Below are 14 sheets that contain hafnium with their electron affinity and band gap. All values were calculated with PBE0@PBE using GPAW 26.7.0. The geometries come from a prior relaxation with PBE+D3(BJ).

```
crystal                      form  electron affinity (eV)  band gap (eV)
Zr3HfSe8                 3 layers                   4.554          1.739
ZrHfSe4                  2 layers                   4.490          1.749
HfSe2                    3 layers                   4.436          1.816
Hf2SnSe3S3           single layer                   4.836          1.913
Hf2Se3S                  2 layers                   4.458          1.921
ZrHf2Se4S2               2 layers                   4.498          1.931
ZrHf2Se6             single layer                   4.303          1.940
HfSeS       turned 180°, S over S                   4.400          2.132
ZrHfSeS3                 2 layers                   4.548          2.283
HfS2                     5 layers                   4.560          2.564
ZrHfS4                   3 layers                   4.629          2.596
ZrHf2S6                  2 layers                   4.570          2.634
HfS3                     2 layers                   4.124          2.698
ZrHf3S8              single layer                   4.485          2.778
```

The largest band gap in the table belongs to ZrHf3S8 (2.778 eV), the smallest to Zr3HfSe8 (1.739 eV). Electron affinity does not follow band gap in any clear way across these crystals. The 9 crystals that contain selenium have a mean band gap of 1.936 eV, the others one of 2.654 eV.